## Calculated minimum direct gaps, crystals of two elements

We calculate minimum direct gaps for 13 crystals of two elements with vdW-DF-C09, running SIESTA 5.4.2, and list the results below. The structures come from an earlier relaxation with r2SCAN, a different method from the one used here. The column of mean atomic mass comes from the chemical formula alone.

<table>
<tr><th>crystal</th><th>structure</th><th>minimum direct gap (eV)</th><th>mean atomic mass (u)</th></tr>
<tr><td>I2O5</td><td>P2_1/c</td><td>2.6</td><td>48</td></tr>
<tr><td>TiO2</td><td>Pbcn</td><td>2.7</td><td>27</td></tr>
<tr><td>Si7Sn</td><td>Amm2</td><td>0.3</td><td>39</td></tr>
<tr><td>ZrO2</td><td>Pca2_1</td><td>3.9</td><td>41</td></tr>
<tr><td>Ta2O5</td><td>Pmm2</td><td>2.6</td><td>63</td></tr>
<tr><td>MgO</td><td>wurtzite</td><td>3.4</td><td>20</td></tr>
<tr><td>HfO2</td><td>Pca2_1</td><td>4.5</td><td>70</td></tr>
<tr><td>CrSi2</td><td>P6_222</td><td>0.5</td><td>36</td></tr>
<tr><td>PbS</td><td>rock salt</td><td>0.4</td><td>120</td></tr>
<tr><td>Si7Ge</td><td>Amm2</td><td>0.6</td><td>34</td></tr>
<tr><td>YCl3</td><td>P6_3/m</td><td>3.9</td><td>49</td></tr>
<tr><td>AlSb</td><td>zinc blende</td><td>1.5</td><td>74</td></tr>
<tr><td>GaN</td><td>wurtzite</td><td>1.9</td><td>42</td></tr>
</table>

Comparing the minimum direct gap with the mean atomic mass across the table reveals no clear pattern. The 3 crystals that contain silicon have a mean minimum direct gap of 0.5 eV. The others average 2.7 eV. The minimum direct gap spans from 0.3 eV for Si7Sn to 4.5 eV for HfO2.